Overview of the effective electron mass, formation energy and effective hole mass of crystals that contain phosphorus

For 13 crystals that contain phosphorus, I calculated the effective electron mass, formation energy and effective hole mass with PW91 as implemented in SIESTA 5.4.2. The results are collected in the following table.

| crystal | structure | electron mass (mₑ) | formation energy (eV/atom) | hole mass (mₑ) |
|---|---|---|---|---|
| Al7Sb4P3 | R3m | 0.16 | -0.335 | 0.26 |
| Ga4As3P | Cm | 0.03 | -0.376 | 0.07 |
| KHfPBr2 | P-6m2 | 1.15 | -1.333 | 1.22 |
| Al3P2N | I-4m2 | 0.22 | -0.747 | 0.36 |
| B2PN | P-4m2 | 0.31 | -0.450 | 0.29 |
| Rb2Ti2Au2PN3 | Fmm2 | 0.70 | -0.570 | 0.65 |
| Al4In2As5P | Cm | 0.09 | -0.448 | 0.21 |
| Al4Ga2As5P | Cm | 0.15 | -0.498 | 0.23 |
| Mg3P2 | P-3m1 | 0.34 | -0.688 | 0.29 |
| BPC2 | P222_1 | 0.41 | 0.167 | 0.30 |
| Al4Ga3As2P5 | R3m | 0.39 | -0.545 | 0.23 |
| B7Sb4P3 | R3m | 0.38 | 0.165 | 0.27 |
| InP | zinc blende | 0.04 | -0.247 | 0.10 |

There is a general tendency for the effective hole mass to be larger when the effective electron mass is larger. The tendency does not hold for Al4Ga3As2P5 and Al3P2N. The effective electron mass of Al4Ga3As2P5 is larger (0.39 mₑ, against 0.22 mₑ for Al3P2N). Its effective hole mass is smaller (0.23 mₑ, against 0.36 mₑ).